Computed band gap and surface energy of films that contain nitrogen

For 13 films that contain nitrogen, the table gives the band gap and surface energy that VASP yields at the r2SCAN level.

| crystal | crystal structure | film | band gap (eV) | surface energy (J/m²) |
|---|---|---|---|---|
| Ba2N(11-20) | R-3m | 9.9 Å | 0.0 | 0.33 |
| Nb2CN(100) | Imm2 | 6.0 Å | 0.0 | 2.84 |
| ScCu2IN2(11-20) | P-6m2 | 8.1 Å | 0.0 | 0.48 |
| ZrHfN(100) | Cmmm | 7.5 Å | 0.0 | 2.26 |
| ZrHfTiN3(010) | Imm2 | 8.9 Å | 0.0 | 1.60 |
| Mg2TaN3(010) | C2/m | 13.9 Å | 0.5 | 3.34 |
| AlIn2P2N(11-20) | P3m1 | 5.8 Å | 0.9 | 0.86 |
| In2AsN(100) | Pmn2_1 | 3.9 Å | 1.8 | 0.41 |
| Ti2N2O(010) | Cc | 7.7 Å | 2.0 | 1.39 |
| ZrBN2Cl(100) | I-4m2 | 5.9 Å | 2.1 | 0.76 |
| ScAl3N4(11-20) | P3m1 | 4.8 Å | 2.3 | 2.05 |
| Hf2N2O(100) | C2/m | 17.7 Å | 2.4 | 1.83 |
| BN(10-10) | wurtzite | 4.4 Å | 5.1 | -0.30 |

The table places Mg2TaN3(010) at the top in surface energy, with 3.34 J/m², and BN(10-10) at the bottom, with -0.30 J/m². Across the table, the band gap gives no clear guide to the surface energy.